This table collects the calculated minimum direct gap and ionisation energy of 15 films with (010) faces. The unnamed code serves for all calculations, which use r2SCAN. All calculations use structures that we first relax with PBEsol.

```
crystal            crystal structure    film  minimum direct gap (eV)  ionisation energy (eV)
SbPO4(010)                    P2_1/m  14.6 Å                      4.3                    7.06
SiO2(010)                     Pna2_1   7.0 Å                      4.3                    8.31
HfTiO4(010)                       Pc  14.8 Å                      3.4                    7.64
NbAlO4(010)                     Pnc2   9.2 Å                      3.3                    7.63
ZrTiPb2O6(010)                  Amm2  16.0 Å                      2.9                    5.69
Na2Ag3Cl5(010)                  C2/m   5.9 Å                      2.6                    5.56
TiSiN2O(010)                      Cc   5.8 Å                      2.3                    5.40
SnO2(010)                       Pbca  14.5 Å                      2.1                    8.49
ZnBe2CdTe3Se(010)                 Cm   6.2 Å                      2.1                    5.75
Na2PbO2(010)              P2_12_12_1   6.8 Å                      1.8                    3.83
SrCaCd4Sb4(010)                 C2/m   4.7 Å                      1.7                    4.70
In2Ag3BiO6(010)                 C2/m   5.1 Å                      1.4                    4.91
Sc2GaInN4(010)                P2_1/m   6.3 Å                      1.0                    4.29
Ag2Te(010)                    P2_1/c   4.4 Å                      0.5                    4.36
Si5Ge3C2(010)                     Cm   7.1 Å                      0.4                    5.05
```

- Averaged over the 9 crystals that contain oxygen, the minimum direct gap is 2.9 eV. The other crystals give a mean of 1.4 eV.
- A larger minimum direct gap mostly goes with a higher ionisation energy in this set.
- The trend does not hold for Na2PbO2(010) and Si5Ge3C2(010). Although the minimum direct gap of Na2PbO2(010) is larger (1.8 eV against 0.4 eV), its ionisation energy is lower (3.83 eV against 5.05 eV).
- The trend also fails for SbPO4(010) relative to SnO2(010). For SbPO4(010) we obtain a minimum direct gap of 4.3 eV and an ionisation energy of 7.06 eV, and for SnO2(010) the values are 2.1 eV and 8.49 eV. Thus SbPO4(010) has the larger minimum direct gap but the lower ionisation energy.